This table gives calculated electron affinity, ionisation energy and minimum direct gap for 7 films that contain potassium. All values come from LAK calculations that we run in VASP 6.6.1. We first relax all structures with PBE and then carry out the calculations on them.

\begin{tabular}{lrrrrr}
\hline
crystal & crystal structure & film & electron affinity (eV) & ionisation energy (eV) & minimum direct gap (eV) \\
\hline
K2TaAgS4(010) & Fddd & 6.8 Å & 2.4 & 5.24 & 2.84 \\
KSeClO3(001) & – & 7 Å, Se at the surface & 4.4 & 6.03 & 1.62 \\
KNaCl2(110) & – & 8 Å, K at the surface & 0.9 & 5.99 & 5.13 \\
KClO4(001) & – & 7 Å, O at the surface & 1.7 & 7.93 & 6.18 \\
KI(001) & rock salt & 18.0 Å & 1.6 & 6.01 & 4.39 \\
KBr(001) & rock salt & 16.8 Å & 1.4 & 6.08 & 4.67 \\
K4ZnP2(11-20) & R-3m & 8.5 Å & 2.4 & 2.91 & 0.52 \\
\hline
\end{tabular}

The minimum direct gap and the electron affinity mostly move in opposite directions: a larger minimum direct gap usually comes with a smaller electron affinity. Compared with KBr(001), KClO4(001) goes against the trend. It has a larger minimum direct gap, 6.18 eV instead of 4.67 eV, and still its electron affinity of 1.7 eV is larger than the 1.4 eV of KBr(001). KClO4(001) has the largest minimum direct gap in the table (6.18 eV), and K4ZnP2(11-20) has the smallest minimum direct gap (0.52 eV).